The net spin moment per atom and shear modulus of crystals that contain manganese

Below are 10 crystals that contain manganese with their net spin moment per atom and shear modulus. Every value comes from a PBEsol calculation in the unnamed plane-wave code.

\begin{tabular}{lrrr}
\hline
crystal & structure & net moment per atom (μB) & shear modulus (GPa) \\
\hline
MnCo2Si & Heusler & 1.250 & 120 \\
Mn6AlNiC2 & P4/mmm & 0.965 & 115 \\
MnAlFeNi & F-43m & 1.000 & 104 \\
Mn3AlIr4 & Im-3m & 1.486 & 89 \\
MnRu5Sn6 & C2/m & 0.411 & 66 \\
MnFe2Ge & Heusler & 0.753 & 63 \\
Ca2TiMn2O8 & C2/m & 0.462 & 61 \\
MnGaNi2 & Heusler & 0.994 & 45 \\
Mn2FeP6C6 & P-31m & 0.133 & 28 \\
K4Na2MnCl8 & I4/mmm & 0.333 & 8 \\
\hline
\end{tabular}

There is a tendency for the shear modulus to be higher in crystals whose net spin moment per atom is larger. The tendency does not hold for MnGaNi2 and MnRu5Sn6. The net spin moment per atom of MnGaNi2 is larger (0.994 μB against 0.411 μB), but its shear modulus is lower (45 GPa against 66 GPa). The highest shear modulus belongs to MnCo2Si (120 GPa), the lowest shear modulus to K4Na2MnCl8 (8 GPa). Among the 3 crystals that contain aluminium, the mean shear modulus is 103 GPa. The other crystals give a mean of 56 GPa.